### Oxygen interstitials: computed density of states near the Fermi level, maximum shift of a host atom and maximum atomic spin moment

Calculations with PBE in VASP 6.6.1 were carried out for 12 oxygen interstitials, and the resulting density of states near the Fermi level, maximum shift of a host atom and maximum atomic spin moment are collected in the table.

| crystal | crystal structure | defect | DOS within 0.4 eV of the Fermi level (states/eV per atom) | max. shift of a host atom (Å) | max. spin moment of an atom (μB) |
|---|---|---|---|---|---|
| MgFeO2 | R-3m | O interstitial, cell of 29 atoms | 0.3 | 0.465 | 3.67 |
| VAlAg2O4 | P-3m1 | O interstitial, cell of 33 atoms | 0.2 | 0.320 | 1.40 |
| Cu4O3 | I4_1/amd | O interstitial, cell of 29 atoms | 0.5 | 0.171 | 0.32 |
| Ni2Pd | CdI2 type | O interstitial, cell of 28 atoms | 1.4 | 0.270 | 0.77 |
| NbCrC2 | R-3m | O interstitial, cell of 29 atoms | 0.5 | 0.325 | 1.64 |
| Ni | fcc | O interstitial, cell of 28 atoms | 1.5 | 0.132 | 0.65 |
| MoSnO4 | Cmmm | O interstitial, cell of 25 atoms | 0.3 | 0.505 | 1.33 |
| Zr2Co21B6 | Fm-3m | O interstitial, cell of 30 atoms | 1.0 | 0.190 | 1.50 |
| AlCo | CsCl type | O interstitial, cell of 33 atoms | 0.5 | 0.409 | 0.00 |
| Fe | I4/mmm | O interstitial, cell of 33 atoms | 1.3 | 0.153 | 1.75 |
| Ni3Pd | Cu3Au type | O interstitial, cell of 33 atoms | 1.5 | 0.160 | 0.72 |
| Fe3N | P6_322 | O interstitial, cell of 25 atoms | 0.9 | 0.221 | 2.31 |

Within this table, maximum atomic spin moment cannot be predicted from density of states near the Fermi level in any evident way. The largest maximum atomic spin moment in the table is found for the O interstitial in MgFeO2 (3.67 μB), and the smallest maximum atomic spin moment for the O interstitial in AlCo (0.00 μB).